### Crystals that contain iron, calculated maximum atomic spin moment and density of states near the Fermi level

Calculated maximum atomic spin moment and density of states near the Fermi level for 11 crystals that contain iron. Method PBEsol, program FLEUR. Crystal structures were relaxed with PBE before these calculations.

| crystal | structure | max. spin moment of an atom (μB) | DOS within 0.2 eV of the Fermi level (states/eV per atom) |
|---|---|---|---|
| Li3Fe | Cu3Au type | 2.88 | 1.354 |
| Zr2FeCo3 | R-3m | 1.91 | 1.088 |
| Fe2Co2Au3 | I4mm | 2.85 | 1.026 |
| MnFe3Co2 | P4/mmm | 2.82 | 0.868 |
| Fe2Sb | P4/nmm | 2.50 | 0.819 |
| MnFe5Co4 | P4/mmm | 2.82 | 0.808 |
| FeCoO3 | R-3 | 3.15 | 0.801 |
| Fe3Si | Fm-3m | 2.53 | 0.796 |
| MnFeNi5Pt | Pmmm | 3.37 | 0.723 |
| FeCo | CsCl type | 2.81 | 0.707 |
| Fe3CoB4 | Imm2 | 1.58 | 0.591 |

The table gives no clear link between maximum atomic spin moment and density of states near the Fermi level. Fe2Co2Au3 and FeCo: nearly equal maximum atomic spin moment (2.85 μB, 2.81 μB), clearly different density of states near the Fermi level (1.026 states/eV per atom, 0.707 states/eV per atom). Crystals that contain manganese: 3, mean maximum atomic spin moment 3.00 μB. All others: mean 2.53 μB.